The table lists minimum direct gap, ionisation energy and electron affinity for 6 films that contain tin. I calculated every value with revTPSS, running VASP. For the geometries, I used structures relaxed with PBEsol.

| crystal | crystal structure | film | minimum direct gap (eV) | ionisation energy (eV) | electron affinity (eV) |
|---|---|---|---|---|---|
| MgSnO3(0001) | R-3 | 18.8 Å | 3.112 | 6.14 | 3.1 |
| SnPbSeS(11-20) | R3m | 4.2 Å | 1.584 | 4.71 | 3.2 |
| Mg2SnO4(010) | Pbam | 14.7 Å | 3.239 | 6.71 | 3.5 |
| Sn2TeSe(11-20) | R-3m | 4.3 Å | 1.220 | 4.79 | 3.7 |
| SnPbSe2(11-20) | R-3m | 8.5 Å | 0.886 | 4.54 | 3.7 |
| Hf3Sn2O10(100) | – | 9 Å, Sn at the surface | 0.909 | 5.48 | 4.9 |

On the whole, the minimum direct gap rises with the ionisation energy in this table. Hf3Sn2O10(100) doesn't follow this. Its ionisation energy is higher than that of SnPbSeS(11-20) (5.48 eV against 4.71 eV), yet its minimum direct gap, 0.909 eV, is smaller than the 1.584 eV of SnPbSeS(11-20).

On average, the minimum direct gap is 1.230 eV for the 3 crystals that contain selenium and 2.420 eV for the others. In terms of minimum direct gap, the range runs from 0.886 eV for SnPbSe2(11-20) up to 3.239 eV for Mg2SnO4(010).